We ran SevenNet-0 in SevenNet on 11 crystals of space group Cm. What came out is the bulk modulus, Young's modulus and formation energy you see in the table.

```
crystal     bulk modulus (GPa)  Young's modulus (GPa)  formation energy (eV/atom)
HfTa2Nb3N6              306.32                 300.93                     −1.1628
Fe2CoPtB2               226.04                 129.86                     −0.2448
WSiGe                   166.49                 136.57                     −0.2060
In3SbAsP                 41.92                  39.99                     −0.1683
Fe2CoPdB2               222.69                 179.30                     −0.2029
MgZn2CdTe4               38.35                  33.65                     −0.5879
AlWB3                   221.13                 211.24                     −0.2294
AlGa5As6                 59.77                  71.60                     −0.3751
Al2In2BP5                82.02                  79.30                     −0.2834
Fe2CoNiB2               200.75                 226.93                     −0.3210
K2Na5AgSe4               21.67                  29.56                     −0.9609
```

For the Young's modulus, the two ends are HfTa2Nb3N6 at 300.93 GPa and K2Na5AgSe4 at 29.56 GPa. Put the Young's modulus next to the bulk modulus. Mostly, when one goes up, so does the other. The trend isn't perfect. Compare Fe2CoNiB2 with Fe2CoPtB2. Young's modulus: 226.93 GPa and 129.86 GPa. Bulk modulus: 200.75 GPa and 226.04 GPa. So Fe2CoNiB2 has the higher Young's modulus, but its bulk modulus is lower. Here's a series where just one element moves down its group: Fe2CoNiB2 226.93 GPa, Fe2CoPdB2 179.30 GPa, Fe2CoPtB2 129.86 GPa. Each step lowers the Young's modulus.